## Survey of crystals that contain scandium: density, minimum direct gap and mean nearest-neighbour distance

Below are 9 crystals that contain scandium with their density, minimum direct gap and mean nearest-neighbour distance. Every value comes from an r2SCAN calculation in VASP 6.6.1.

| crystal | density (g/cm³) | minimum direct gap (eV) | mean nearest-neighbour distance (Å) |
|---|---|---|---|
| ScGa2InO6 (R3) | 6.0 | 3.65 | 1.973 |
| Sc3Ga2InN6 (C2) | 5.9 | 2.17 | 2.182 |
| ScTlS2 (P6_3/mmc) | 5.6 | 2.00 | 2.753 |
| ScGa5N6 (R3) | 5.5 | 2.59 | 1.961 |
| ScZnGaO4 (R3m) | 5.1 | 2.89 | 1.969 |
| Sc5AlInN7 (Cm) | 4.9 | 1.51 | 2.191 |
| YScAl2N4 (P2/m) | 4.8 | 1.10 | 2.147 |
| ScGaN2 (R3m) | 4.6 | 2.63 | 1.994 |
| ScPO4 (I4_1/amd) | 3.7 | 5.44 | 1.639 |

The largest minimum direct gap belongs to ScPO4 (5.44 eV), the smallest minimum direct gap to YScAl2N4 (1.10 eV). In general, the mean nearest-neighbour distance is smaller where the minimum direct gap is larger, though not in every case. ScGa2InO6 and ScGa5N6 go against the tendency. With 3.65 eV against 2.59 eV, the minimum direct gap of ScGa2InO6 is larger, while its mean nearest-neighbour distance, 1.973 Å, is larger than that of ScGa5N6, 1.961 Å. ScTlS2 and YScAl2N4 also break the trend. The minimum direct gap of ScTlS2 is larger (2.00 eV vs. 1.10 eV), but its mean nearest-neighbour distance is larger (2.753 Å vs. 2.147 Å).